Table of surface energy and band gap for films with (001) faces that contain fluorine

The following table holds calculated values of the surface energy and band gap for 7 films with (001) faces that contain fluorine. The calculations were done with r2SCAN in the unnamed plane-wave code.

```
crystal       crystal structure    film  surface energy (J/m²)  band gap (eV)
SrGeF6(001)               Fm-3m  12.6 Å                    0.3          6.841
NaMgF3(001)                Pnma   8.0 Å                    0.8          6.734
RbF(001)              rock salt   5.7 Å                    0.2          5.569
Li2TiF6(001)           P4_2/mnm   9.1 Å                    0.3          5.175
LiAgF4(001)              P2_1/c   8.1 Å                    0.3          1.514
LiCu2F5(001)               Cmcm   4.9 Å                    0.6          1.295
Sr2NF(001)                Fd-3m  13.2 Å                    0.5          1.199
```

The largest band gap in the table is found for SrGeF6(001) (6.841 eV), and the smallest for Sr2NF(001) (1.199 eV). No clear tendency is found when the surface energy is compared with the band gap in this set.